**Maximum zone-centre phonon frequency without LO shift, Poisson's ratio and Young's modulus in a set of crystals of space group Cmmm**

Here I have collected maximum zone-centre phonon frequency without LO shift, Poisson's ratio and Young's modulus for 6 crystals of space group Cmmm. All values were calculated with PET-MAD-S 1.6, using UPET.

```
crystal   max. phonon at Γ, no LO shift (cm⁻¹)  Poisson's ratio  Young's modulus (GPa)
W2MoO9                                     924             0.23                  271.9
ThTiB4                                     853             0.15                  371.5
W2MoS9                                     448             0.29                   97.5
TiAl5Ru6                                   361             0.28                  265.4
Al7Ru                                      361             0.27                  140.7
W2MoSe9                                    268             0.34                   63.0
```

Of all entries, W2MoO9 shows the highest maximum zone-centre phonon frequency without LO shift (924 cm⁻¹) and W2MoSe9 the lowest (268 cm⁻¹). There is a tendency for Young's modulus and maximum zone-centre phonon frequency without LO shift to go up together, with some exceptions. TiAl5Ru6 and W2MoS9 go against this tendency. TiAl5Ru6 has the higher Young's modulus (265.4 GPa against 97.5 GPa), yet its maximum zone-centre phonon frequency without LO shift is lower (361 cm⁻¹ against 448 cm⁻¹). When one element is replaced by the next one down its group, the maximum zone-centre phonon frequency without LO shift goes down every time: W2MoO9 924 cm⁻¹, W2MoS9 448 cm⁻¹, W2MoSe9 268 cm⁻¹.